# Calculated density and volume per atom for crystals that contain fluorine

Here you will find calculated values of the density and volume per atom for 8 crystals that contain fluorine. The calculations were done with MACE-MPA-0+D3(BJ) in MACE. The mean atomic mass in the table is not a result of the calculations. It follows directly from the chemical formula.

| crystal | structure | density (g/cm³) | volume per atom (Å³) | mean atomic mass (u) |
|---|---|---|---|---|
| Na3InF6 | Fm-3m | 3.2 | 15.5 | 29.8 |
| Rb2KCrF6 | Fm-3m | 3.5 | 18.0 | 37.6 |
| Rb2KFeF6 | Fm-3m | 3.5 | 17.9 | 38.0 |
| VOF | R-3 | 4.4 | 10.7 | 28.6 |
| InF3 | R-3c | 4.6 | 15.4 | 43.0 |
| K2Pb3C3O9F2 | P6_3/mmc | 5.2 | 15.4 | 48.3 |
| CsTlBrF2 | Imm2 | 5.4 | 27.8 | 91.0 |
| CuPbF6 | P-1 | 5.6 | 14.3 | 48.1 |

Of all crystals in the table, CuPbF6 has the highest density (5.6 g/cm³) and Na3InF6 the lowest (3.2 g/cm³). Looking at the density and the mean atomic mass side by side, the two tend to rise together. VOF and Rb2KCrF6 go against this tendency. The density of VOF (4.4 g/cm³) is higher than that of Rb2KCrF6 (3.5 g/cm³), yet its mean atomic mass (28.6 u) is lower than the mean atomic mass of Rb2KCrF6 (37.6 u). Rb2KCrF6 is less dense than VOF even though its atoms are heavier. The reason is that they take up more room, with a volume per atom of 18.0 Å³ against 10.7 Å³.